# Films that contain chlorine compared by ionisation energy, minimum direct gap and electron affinity

Below are ionisation energy, minimum direct gap and electron affinity of 10 films that contain chlorine. None of the values is measured. They were computed in VASP 6.6.1 with SCAN. The geometries are PBEsol-relaxed.

```
crystal          crystal structure                    film  ionisation energy (eV)  minimum direct gap (eV)  electron affinity (eV)
Mg2AsCl(11-20)                 R3m                   6.5 Å                     4.7                     0.97                    3.77
Na2HCl(11-20)                    –  7 Å, Cl at the surface                     5.0                     3.94                    1.14
Na4H2ICl(11-20)                  –   7 Å, I at the surface                     5.5                     4.01                    1.66
LiInAsCl(11-20)                R3m                   4.2 Å                     5.6                     2.41                    3.20
Mg3H2I2Cl2(100)                  –   7 Å, I at the surface                     5.9                     2.87                    3.03
RbGeCl3(100)                P2_1/m                  16.4 Å                     6.1                     4.12                    2.01
KTlCl2(10-10)                P-3m1                  15.0 Å                     6.4                     4.13                    2.26
Rb2PdCl6(111)                Fm-3m                   5.7 Å                     7.1                     1.87                    5.21
NaCl(001)                rock salt                  11.2 Å                     7.1                     5.91                    1.16
Mg3H2Cl4(100)                    –  7 Å, Cl at the surface                     7.8                     5.05                    2.73
```

At the top of the minimum direct gap range is NaCl(001), with 5.91 eV. At the bottom is Mg2AsCl(11-20), with 0.97 eV. Sorting by electron affinity roughly reverses the order by minimum direct gap. The crystals with a larger electron affinity mostly show a smaller minimum direct gap. Not every pair fits. For Mg3H2Cl4(100), the electron affinity is 2.73 eV, larger than the 1.14 eV of Na2HCl(11-20). Its minimum direct gap of 5.05 eV is larger than the 3.94 eV of Na2HCl(11-20). One more case is KTlCl2(10-10) against Na4H2ICl(11-20). For electron affinity, KTlCl2(10-10) has 2.26 eV and Na4H2ICl(11-20) has 1.66 eV. For minimum direct gap, KTlCl2(10-10) has 4.13 eV and Na4H2ICl(11-20) has 4.01 eV. KTlCl2(10-10) thus combines the larger electron affinity with the larger minimum direct gap. The 3 crystals that contain sodium have a mean minimum direct gap of 4.62 eV. The others average 3.06 eV.